The formation energy and mean nearest-neighbour distance of crystals of space group Pmm2 from calculation

The 12 crystals of space group Pmm2 in the table were treated with PBE in the unnamed plane-wave code, and their formation energy and mean nearest-neighbour distance are given as calculated. The mean atomic mass requires no calculation, since the formula alone fixes it.

| crystal | formation energy (eV/atom) | mean nearest-neighbour distance (Å) | mean atomic mass (u) |
|---|---|---|---|
| Sr2TiSnO6 | -2.639 | 2.104 | 44 |
| Zn2Cd2GePbO8 | -1.186 | 2.030 | 55 |
| HfTa3Cr2N6 | -0.864 | 2.160 | 76 |
| Zr5Ta3Si8 | -0.419 | 2.672 | 76 |
| HfNb3Si4 | -0.368 | 2.628 | 71 |
| Pd2PtRuSi8 | -0.319 | 2.461 | 61 |
| Zr2WMoSi4Ge4 | -0.242 | 2.745 | 72 |
| MnCuAuPt | -0.201 | 2.702 | 128 |
| TaCo8NiMo2 | -0.095 | 2.522 | 75 |
| In3Ni2Cu2Sn | -0.015 | 2.609 | 88 |
| InAg6Bi | 0.001 | 2.974 | 121 |
| In5BN6 | 0.151 | 1.976 | 56 |

- InAg6Bi has the largest mean nearest-neighbour distance in the table, at 2.974 Å, and In5BN6 the smallest, at 1.976 Å.
- Crystals with a higher mean atomic mass tend to have a larger mean nearest-neighbour distance as well.
- Compared with Zr2WMoSi4Ge4, In3Ni2Cu2Sn has a higher mean atomic mass (88 u against 72 u) but a smaller mean nearest-neighbour distance (2.609 Å against 2.745 Å), contrary to the trend.